Calculated Debye temperature, Young's modulus and lattice parameter a of crystals of space group P-43m

All values below come from LDA calculations in SIESTA and give the Debye temperature, Young's modulus and lattice parameter a of 12 crystals of space group P-43m.

| crystal | elastic Debye temperature (K) | Young's modulus (GPa) | a (Å) |
|---|---|---|---|
| Si3C5 | 1301.29 | 526.1 | 4.17 |
| Zn3CuS4 | 304.38 | 68.8 | 5.28 |
| Cu4BrCl3 | 179.36 | 27.6 | 5.32 |
| Cu4ICl3 | 184.22 | 31.4 | 5.42 |
| ZnCd3S4 | 247.10 | 57.7 | 5.63 |
| TaAu3S4 | 178.40 | 48.3 | 5.83 |
| ZnCd3Se4 | 198.33 | 48.2 | 5.93 |
| In4SbP3 | 254.53 | 71.2 | 6.00 |
| Tl4SnS4 | 108.66 | 19.1 | 6.28 |
| ZnCd3Te4 | 171.36 | 42.5 | 6.29 |
| Na7LiS4 | 373.76 | 47.7 | 6.33 |
| CdHg3Te4 | 141.01 | 38.2 | 6.49 |

Of all entries, Tl4SnS4 shows the lowest Debye temperature, 108.66 K, and Si3C5 the highest Debye temperature, 1301.29 K. Across the table, Debye temperatures and Young's moduli mostly rise together. Not every pair follows the rule. The Debye temperature of Na7LiS4 is higher than that of ZnCd3S4, 373.76 K against 247.10 K, yet its Young's modulus, 47.7 GPa, is lower than that of ZnCd3S4, 57.7 GPa. The series ZnCd3S4 247.10 K, ZnCd3Se4 198.33 K, ZnCd3Te4 171.36 K shows the Debye temperature decreasing steadily down the group.